The table contains 15 films with (11-20) faces. For each crystal it shows the ionisation energy, electron affinity and minimum direct gap, calculated with HSE06@PBE in GPAW. All structures had first been relaxed with LDA. The properties were then calculated with another method.

| crystal | crystal structure | film | ionisation energy (eV) | electron affinity (eV) | minimum direct gap (eV) |
|---|---|---|---|---|---|
| GaInN2(11-20) | – | 8 Å, In at the surface | 6.066 | 4.287 | 1.8 |
| AlGaO3(11-20) | R3c | 9.7 Å | 8.365 | 4.242 | 4.1 |
| Ga3AsP2(11-20) | P3m1 | 7.7 Å | 5.584 | 3.876 | 2.2 |
| AlGaInAs3(11-20) | P3m1 | 8.1 Å | 5.458 | 3.770 | 2.0 |
| ZnCdSe2(11-20) | R3m | 8.1 Å | 6.278 | 3.726 | 2.6 |
| MgHgSe2(11-20) | P3m1 | 6.4 Å | 6.265 | 3.708 | 2.6 |
| CsICl2(11-20) | R-3m | 15.0 Å | 6.391 | 3.191 | 3.4 |
| Li3Sb(11-20) | P6_3/mmc | 6.8 Å | 4.522 | 3.142 | 1.4 |
| SiGe3(11-20) | R3m | 9.8 Å, H-capped | 4.731 | 3.126 | 1.6 |
| LiGaO2(11-20) | R-3m | 5.8 Å | 7.233 | 2.959 | 4.3 |
| ZnTe(11-20) | wurtzite | 4.2 Å | 6.083 | 2.533 | 3.5 |
| NaYAsBr(11-20) | R3m | 8.2 Å | 4.638 | 2.282 | 2.4 |
| BaCa2Sb2(11-20) | P-3m1 | 10.2 Å | 4.072 | 2.208 | 2.0 |
| SrHfN2(11-20) | R-3m | 6.6 Å | 3.366 | 1.466 | 1.9 |
| Sr2CaF6(11-20) | P-3m1 | 7.9 Å | 8.393 | 0.781 | 7.6 |

As a rule of thumb for this table, the larger the minimum direct gap, the higher the ionisation energy. Not every pair of crystals follows it. Compare NaYAsBr(11-20) and GaInN2(11-20). NaYAsBr(11-20) has the larger minimum direct gap, 2.4 eV against 1.8 eV. Its ionisation energy, however, is lower: 4.638 eV against 6.066 eV.